The table below lists the mean nearest-neighbour distance, minimum direct gap and density of 13 crystals that contain indium, as calculated with r2SCAN in the unnamed code. Unlike the other columns, the mean atomic mass is obtained directly from the composition.

```
crystal             mean nearest-neighbour distance (Å)  mean atomic mass (u)  minimum direct gap (eV)  density (g/cm³)
Al2In3Sb5 (I-4m2)                                  2.76                 100.7                    0.696             5.10
In2Se3 (Pnma)                                      2.60                  93.3                    1.319             4.86
AlInSbAs (Pm)                                      2.58                  84.6                    0.517             4.89
Ba3In2S3O3 (Imm2)                                  2.42                  71.4                    1.363             5.04
Al3GaIn2P6 (P-4m2)                                 2.41                  47.2                    1.964             3.54
InBP2 (P-4m2)                                      2.18                  46.9                    0.701             4.36
La2ScInO6 (P2_1/c)                                 2.17                  53.4                    4.808             6.47
InAlN2 (C2/m)                                      2.10                  42.5                    2.220             6.61
Sc3AlIn2N6 (P31m)                                  2.02                  39.6                    2.302             4.73
Ga5InN6 (R3)                                       1.96                  45.6                    1.776             6.31
ScAl2InN4 (I-4)                                    1.96                  33.7                    3.274             4.48
Al2GaInN4 (I-4)                                    1.93                  36.8                    2.552             5.19
AlInSiGeO7 (P1)                                    1.73                  32.2                    3.849             4.82
```

The densities range from 3.54 g/cm³ for Al3GaIn2P6 to 6.61 g/cm³ for InAlN2. No clear relation between mean atomic mass and density is apparent in this table.